**Volume per atom and formation energy of crystals that contain gallium**

Below are calculated volume per atom and formation energy for 9 crystals that contain gallium. Method: SevenNet-l3i5, program: SevenNet.

```
crystal	volume per atom (Å³)	formation energy (eV/atom)
Ga4Bi3As (Amm2)	30.99	-0.0238
AlGa3Sb2As2 (P-4m2)	26.78	-0.2322
AlGa3Ag4Se8 (C2)	25.75	-0.4968
GaAl3As4 (Cm)	23.65	-0.4569
Al3Ga3AsP5 (Cm)	21.19	-0.5155
Sr2TaGaO6 (I4/m)	12.67	-2.7606
Zn4GaInO7 (P6_3/mmc)	12.31	-1.5505
Sc2GaInN4 (P2/m)	11.55	-0.8769
LiGaO2 (I4_1/amd)	9.11	-1.9330
```

As a rule, though with exceptions, the formation energy is higher where the volume per atom is larger. Sr2TaGaO6 and Sc2GaInN4 go against this. Sr2TaGaO6 has the larger volume per atom of the two (12.67 Å³ against 11.55 Å³), yet its formation energy is lower: -2.7606 eV/atom against -0.8769 eV/atom. Of all the crystals here, Sr2TaGaO6 has the lowest formation energy, -2.7606 eV/atom, and Ga4Bi3As the highest, -0.0238 eV/atom. 3 of the crystals contain oxygen. Their formation energy averages -2.0814 eV/atom, while the others come to -0.4337 eV/atom.